## Formation energy, net spin moment per atom, degree of spin polarisation near the Fermi level and mean nearest-neighbour distance of crystals of space group P4/mmm

What the table holds is the formation energy, net spin moment per atom, degree of spin polarisation near the Fermi level and mean nearest-neighbour distance of 11 crystals of space group P4/mmm, and every value comes from an r2SCAN calculation run in VASP.

```
crystal     formation energy (eV/atom)  net moment per atom (μB)  degree of spin polarisation (%)  mean nearest-neighbour distance (Å)
Mn2CoPd                         -0.338                       2.3                            26.33                               2.5516
HfNbV2N4                        -1.434                       0.5                            34.47                               2.1578
MnFe2CoPt2                      -0.390                       2.1                            36.51                               2.5682
FePd3                           -0.144                       1.0                            51.21                               2.6595
LuFe2BiO6                       -1.790                       0.8                            54.76                               2.0642
SrLuFe2O5                       -2.513                       0.9                            60.43                               2.0895
BaYFe2O5                        -2.560                       1.0                            60.95                               2.1255
FeCo3                           -0.023                       2.0                            63.34                               2.4634
FeNi3                           -0.045                       1.2                            73.77                               2.4696
Sr2TaRuO6                       -2.747                       0.1                            82.64                               2.1192
LaAl2FeO6                       -2.732                       0.5                            99.47                               1.9809
```

Broadly, crystals with a larger mean nearest-neighbour distance also have a higher formation energy, though not every pair follows this. One exception is MnFe2CoPt2 against FeCo3: MnFe2CoPt2 has the larger mean nearest-neighbour distance (2.5682 Å against 2.4634 Å), yet its formation energy is lower, -0.390 eV/atom against -0.023 eV/atom. Here's one grouping: 5 crystals that contain oxygen, with a mean formation energy of -2.468 eV/atom, and the others, with a mean of -0.396 eV/atom.